**Point defects in crystals that contain antimony, calculated distance to the site's neighbours, density of states near the Fermi level and change in volume per atom**

For 13 point defects in crystals that contain antimony, unnamed-code calculations at the r2SCAN level give the distance to the site's neighbours, density of states near the Fermi level and change in volume per atom shown below.

| crystal | crystal structure | defect | mean distance to neighbours (Å) | DOS within 0.4 eV of the Fermi level (states/eV per atom) | change in volume (%) |
|---|---|---|---|---|---|
| Ga2SbAs | R3m | Se-doped, cell of 32 atoms | 2.59 | 0.1 | -0.231 |
| Pa3Sb4 | I-43d | 16.7% Zr | 3.10 | 1.9 | -1.864 |
| Ba2SrPt3Sb3 | R32 | Bi-doped, cell of 36 atoms | 2.74 | 0.5 | 0.469 |
| CuSn2Sb3 | Cc | Pb-doped, cell of 36 atoms | 2.94 | 0.1 | 0.480 |
| In3TlBi3Sb | Amm2 | 8.33% Zn | 2.88 | 0.4 | -1.167 |
| NiSb | NiAs type | Sn-doped, cell of 32 atoms | 2.63 | 0.5 | -0.192 |
| GaB2Sb2As | P3m1 | Zn-doped, cell of 24 atoms | 2.46 | 0.1 | 2.865 |
| SrPtSb | P-6m2 | 25% Sn, +0.75% biaxial strain in the (0001) plane | 2.61 | 0.5 | -0.355 |
| AlIn5Sb4N2 | Pm | 10% Ge | 1.92 | 0.2 | -0.689 |
| La5Sb3 | P6_3/mcm | Ge-doped, cell of 32 atoms | 3.48 | 1.0 | -0.625 |
| GaInSbAs | R3m | Ge-doped, cell of 28 atoms | 2.54 | 0.1 | -1.993 |
| Ga4In2Sb5As | Pm | 20% Sn | 2.75 | 0.1 | -0.584 |
| Sb | R-3m | 1.85% Au | 2.95 | 0.2 | -1.972 |

Sorting by distance to the site's neighbours leaves the change in volume per atom without a clear pattern. Change in volume per atom ranges from -1.993 % for Ge-doped GaInSbAs to 2.865 % for Zn-doped GaB2Sb2As.